Below are 10 crystals that contain magnesium. For each, band gap, density, volume per atom and formation energy were computed with PBEsol in Quantum ESPRESSO.

| crystal | structure | band gap (eV) | density (g/cm³) | volume per atom (Å³) | formation energy (eV/atom) |
|---|---|---|---|---|---|
| Mg3GaAs | Pm-3m | 0.0 | 2.9 | 24.567 | 0.0823 |
| Mg2AsI | R3m | 0.7 | 3.3 | 31.192 | -0.6421 |
| MgTiO3 | R3c | 3.5 | 3.9 | 10.172 | -3.0370 |
| MgZn3Se2S2 | R3m | 1.5 | 4.3 | 21.564 | -0.8780 |
| MgCdTe2 | R3m | 1.3 | 4.8 | 33.847 | -0.5929 |
| MgZn2 | P6_3/mmc | 0.0 | 5.4 | 15.796 | -0.1376 |
| MgZr2BrN3 | P4/mmm | 0.0 | 5.5 | 14.118 | -1.4719 |
| MgZnGe2O6 | R3 | 3.0 | 5.6 | 9.876 | -1.9522 |
| MgRh2O4 | spinel | 1.1 | 6.3 | 11.106 | -1.3151 |
| MgZn2Ag | Heusler | 0.0 | 7.0 | 15.679 | -0.0680 |

No crystal in the table exceeds MgCdTe2 in volume per atom, at 33.847 Å³. None falls below MgZnGe2O6, at 9.876 Å³. Where the volume per atom is larger, the formation energy is mostly higher too. Mg2AsI breaks the tendency. With 31.192 Å³, its volume per atom is larger than the 15.679 Å³ of MgZn2Ag. Its formation energy of -0.6421 eV/atom is lower than the -0.0680 eV/atom of MgZn2Ag. A further exception: MgCdTe2 has a larger volume per atom than Mg3GaAs (33.847 Å³ vs. 24.567 Å³), but its formation energy is lower (-0.5929 eV/atom vs. 0.0823 eV/atom). Averaged over the 3 crystals that contain oxygen, the volume per atom is 10.385 Å³. Over all other crystals it is 22.395 Å³.

Measured band gaps are usually larger than those from PBEsol. Not every crystal here is known to be makeable. Calculations of this kind cannot tell, and some exist only on paper.